Crystals that contain titanium: formation energy, volume per atom and density of states near the Fermi level

Using VASP with vdW-DF-cx, the formation energy, volume per atom and density of states near the Fermi level were calculated for 8 crystals that contain titanium. The table shows the results.

| crystal | structure | formation energy (eV/atom) | volume per atom (Å³) | DOS within 0.2 eV of the Fermi level (states/eV per atom) |
|---|---|---|---|---|
| Zr2Ti2CN3 | R-3m | -1.69 | 10.887 | 0.34 |
| TiRu | CsCl type | -0.74 | 14.184 | 0.27 |
| Ti3MoSi2 | P-3m1 | -0.61 | 14.593 | 0.74 |
| Ti3MoGe2 | P-3m1 | -0.54 | 15.201 | 0.74 |
| Ti3Al2Mo | P-3m1 | -0.37 | 15.713 | 0.46 |
| Ti2Pd | P4/nmm | -0.33 | 15.807 | 1.39 |
| TiMo | CsCl type | -0.05 | 15.324 | 1.70 |
| Ti3Cu | Cu3Au type | 0.01 | 15.129 | 1.67 |

For the volume per atom, the extremes are Ti2Pd at 15.807 Å³ and Zr2Ti2CN3 at 10.887 Å³. In most cases, a crystal with a larger volume per atom also has a higher formation energy. Against this tendency, Ti3Al2Mo has a larger volume per atom than Ti3Cu (15.713 Å³ against 15.129 Å³) and still a lower formation energy (-0.37 eV/atom against 0.01 eV/atom).